The table lists Young's modulus and elastic constant C12 for 16 crystals that contain lanthanum. All values were calculated with PET-OMat-S in UPET.

```
crystal,structure,Young's modulus (GPa),C12 (GPa)
LaAl2N3,P-3m1,171.7,119.5
LaAl2BiO6,R3,237.1,113.0
LaNi2Si3,P6/mmm,142.8,100.3
LaN,rock salt,164.9,76.5
La2FeO4,I4/mmm,126.0,68.9
LaMn4Ga8,I4/mmm,120.5,55.8
LaMgAlAu,F-43m,38.3,51.0
LaCeH6,R-3m,67.8,46.7
LaAgSb2,P4/nmm,81.8,45.0
La2Co2I,P-6m2,63.9,44.2
LaCo2Si,R-3m,84.8,42.6
La3Ni2,R-3,19.3,38.8
LaLuCrGa6,F-43m,45.7,34.6
La2Mg17,R-3m,60.1,22.5
La4Se3S,Pm-3m,68.0,19.0
LaY,R-3m,50.9,17.8
```

- The highest Young's modulus in the table belongs to LaAl2BiO6. The lowest belongs to La3Ni2.
- There is a tendency here. A higher Young's modulus mostly means a higher elastic constant C12.
- La4Se3S and LaMgAlAu are one exception. The Young's modulus of La4Se3S is higher (68.0 GPa against 38.3 GPa). But its elastic constant C12 is lower (19.0 GPa against 51.0 GPa).
- A further exception is LaCo2Si compared with LaCeH6. LaCo2Si has a higher Young's modulus (84.8 GPa vs. 67.8 GPa), but its elastic constant C12 is lower (42.6 GPa vs. 46.7 GPa).
- 3 crystals here contain aluminium. Their mean Young's modulus is 149.0 GPa. For the others, it is 84.3 GPa.